The table below lists the minimum optical phonon frequency and mean nearest-neighbour distance of 8 crystals that contain zirconium, all calculated with MACE-MPA-0 in MACE.

```
crystal	min. optical phonon at Γ (cm⁻¹)	mean nearest-neighbour distance (Å)
Zr4Hf3Pb (Pmm2)	43.2	3.14
Sr2ZrPbO6 (P4/mmm)	-93.0	2.28
Ca2ZrTiO6 (Amm2)	-43.4	2.01
ZrRu2MoN2 (P4mm)	-81.8	2.09
Zr3Ti4N7 (R3m)	79.6	2.19
ZrSi2GeO8 (I-4)	-51.6	1.73
ZrSiSnC (P3m1)	-54.9	2.31
SrZrAl2O6 (P-3m1)	95.4	1.93
```

The minimum optical phonon frequency ranges from -93.0 cm⁻¹ for Sr2ZrPbO6 up to 95.4 cm⁻¹ for SrZrAl2O6. The minimum optical phonon frequency does not appear to follow the mean nearest-neighbour distance in any clear way for this set of crystals.

A negative entry among the phonon frequencies should not be read as a real vibration. It is the usual way of writing an imaginary frequency, which tells us that this arrangement of atoms is not stable.